The following 7 crystals of space group P4/nmm were calculated with PET-OMAD-S in UPET. The table gives their formation energy, mean nearest-neighbour distance and density. Mean atomic masses are taken from the chemical formulas, not from the calculations.

```
crystal,formation energy (eV/atom),mean nearest-neighbour distance (Å),density (g/cm³),mean atomic mass (u)
ZrCuSiAs,-0.688,2.57,6.80,64.44
MoP,-0.618,2.44,7.73,63.46
TaPd,-0.374,2.68,14.79,143.69
TaRe,-0.155,2.72,19.06,183.58
NaAlSi,-0.089,2.74,2.10,26.02
NaGaSi,-0.037,2.75,3.23,40.27
NaInSi,0.052,2.87,3.76,55.30
```

There is a positive tendency: where the mean nearest-neighbour distance is larger, the formation energy is usually higher. The tendency does not hold for ZrCuSiAs and MoP. Although ZrCuSiAs has a larger mean nearest-neighbour distance (2.57 Å against 2.44 Å), its formation energy is lower (−0.688 eV/atom against −0.618 eV/atom).